**Table of films that contain titanium with surface energy and mean nearest-neighbour distance**

The numbers below are calculated, not measured: surface energy and mean nearest-neighbour distance for 19 films that contain titanium, obtained with PET-OMat-S in UPET.

```
crystal           crystal structure    film  surface energy (J/m²)  mean nearest-neighbour distance (Å)
TiNiO3(10-11)                   R-3   8.4 Å                   1.26                                1.871
TiVO4(100)                     Cmmm   9.8 Å                   0.71                                1.877
TiZnO3(11-20)                   R3c  10.3 Å                   1.00                                1.884
Ti3CrCN3(010)                    Cm   4.5 Å                   2.62                                1.964
TiB(001)                       Pnma   6.8 Å                   2.93                                2.003
TiMoC2(10-10)                  R-3m   3.5 Å                   2.48                                2.038
TiWCN(11-20)                   P3m1   5.8 Å                   2.88                                2.047
TiCrN2(110)                  P4/mmm   6.3 Å                   0.92                                2.055
Ti2CN(11-20)                   R-3m   9.1 Å                   3.06                                2.056
TiTaC(11-20)                   P3m1   6.1 Å                   2.85                                2.068
Ti3Ta2NbC6(100)                C2/m   4.7 Å                   3.42                                2.148
HfTiCN(110)                  P4/mmm   6.8 Å                   1.28                                2.161
Ti4AlCdC2(11-20)              P-6m2   7.6 Å                   2.13                                2.253
TiAlCoNi(110)                  P4mm   6.2 Å                   1.66                                2.450
TiFe3Co2(100)                  Cmmm   8.0 Å                   2.32                                2.454
TiSe(001)                      Pnma  12.3 Å                   0.86                                2.529
TiMo(100)                      Cmmm   7.9 Å                   2.27                                2.585
Ti2Ga(10-10)               P6_3/mmc   3.9 Å                   1.97                                2.616
TiRu2W(110)                  P4/mmm   6.3 Å                   2.43                                2.617
```

In this table I can't see any clear relation between mean nearest-neighbour distance and surface energy. In this set, TiRu2W(110) has the largest mean nearest-neighbour distance, 2.617 Å, and TiNiO3(10-11) the smallest, 1.871 Å. TiCrN2(110) and Ti2CN(11-20) have nearly the same mean nearest-neighbour distance (2.055 Å and 2.056 Å), but their surface energy differs clearly: 0.92 J/m² against 3.06 J/m².